# Calculated shear modulus, longitudinal speed of sound and bulk modulus of crystals that contain zirconium

This table contains 17 crystals that contain zirconium. Their shear modulus, longitudinal speed of sound and bulk modulus were not taken from experiment but calculated with rigid-ion Morse in LAMMPS. No calculation is required for the mean atomic mass, which is fixed by the formula.

```
crystal                    mean atomic mass (u)  shear modulus (GPa)  longitudinal speed of sound (km/s)  bulk modulus (GPa)
ZrO2 (fluorite)                           41.07                  162                                 9.2               303.1
Zr3GeO8 (R-3m)                            39.52                  130                                 8.7               293.1
ZrGe2SnO8 (P-1)                           40.27                  131                                 8.2               273.2
ZrGeO4 (Pmn2_1)                           37.98                  121                                 8.7               269.7
ZrSnO4 (P2_1/c)                           45.66                  138                                 8.1               255.4
ZrO2 (P2_1/c)                             41.07                  121                                 7.9               195.9
ZrTi3O8 (C222)                            30.23                   58                                 8.0               190.0
CaZrO3 (Imma)                             35.86                   95                                 8.3               187.2
SrZrO3 (cubic perovskite)                 45.37                  101                                 7.8               181.7
BaSrZr2O6 (Pmma)                          50.34                  102                                 7.4               180.8
Sc2ZrO5 (Cmc2_1)                          32.64                   75                                 8.4               178.1
BaSrZrTiO6 (P4_2/mmc)                     46.00                   89                                 7.1               171.1
BaSrZrTiO6 (P4/nmm)                       46.00                   90                                 7.1               170.9
BaSrZrSnO6 (P4mm)                         53.09                   97                                 6.9               167.5
Sr2ZrTiO6 (P4/mbm)                        41.03                   97                                 7.5               163.6
SrZrO3 (P4/mbm)                           45.37                   99                                 7.4               163.1
Sr2ZrTiO6 (P4/mcc)                        41.03                   95                                 7.5               162.1
```

For most crystals in the table, a higher bulk modulus is accompanied by a higher longitudinal speed of sound. An exception to this tendency is ZrO2 (P2_1/c): its bulk modulus is higher than that of Sc2ZrO5 (195.9 GPa against 178.1 GPa), yet its longitudinal speed of sound is lower (7.9 km/s against 8.4 km/s).

Likewise, a higher bulk modulus is obtained for BaSrZrTiO6 (P4_2/mmc) than for Sr2ZrTiO6 (P4/mcc) (171.1 GPa against 162.1 GPa), while the longitudinal speed of sound of BaSrZrTiO6 (P4_2/mmc), at 7.1 km/s, is lower than the 7.5 km/s computed for Sr2ZrTiO6 (P4/mcc). Among the listed crystals, the bulk modulus of ZrO2 (fluorite) is highest and that of Sr2ZrTiO6 (P4/mcc) is lowest, with 303.1 GPa and 162.1 GPa respectively. When the table is divided into the 3 crystals that contain germanium and the rest, mean values of the bulk modulus of 278.7 GPa and 190.8 GPa are found.